For 7 crystals that contain scandium, the lattice thermal conductivity at 300 K, Debye temperature and electronic permittivity were calculated with PBEsol using VASP 6.6.1. The results are collected in the following table.

\begin{tabular}{lrrrr}
\hline
crystal & structure & lattice thermal conductivity at 300 K (W/(m K)) & elastic Debye temperature (K) & electronic relative permittivity \\
\hline
Y2ScGaN4 & R3m & 4 & 532.06 & 10.669 \\
ScAl2InN4 & P2/m & 14 & 784.19 & 7.635 \\
Sc2AlInN4 & C2/m & 8 & 722.12 & 8.442 \\
ScInO3 & R32 & 10 & 508.66 & 4.768 \\
CsScSe2 & R-3m & 3 & 247.21 & 6.963 \\
Sc2AlN3 & P-3m1 & 23 & 916.33 & 9.525 \\
ScAlGaN3 & P3m1 & 10 & 807.24 & 8.013 \\
\hline
\end{tabular}

The Debye temperature ranges from 247.21 K for CsScSe2 to 916.33 K for Sc2AlN3. Crystals with a higher lattice thermal conductivity at 300 K tend to have a higher Debye temperature as well. Comparing ScInO3 with Sc2AlInN4 gives a counterexample. The lattice thermal conductivity at 300 K is higher for ScInO3 (10 W/(m K) against 8 W/(m K)), while the Debye temperature is lower (508.66 K against 722.12 K). Taking the 4 crystals that contain aluminium as a group gives a mean Debye temperature of 807.47 K, compared with 429.31 K for the rest of the table.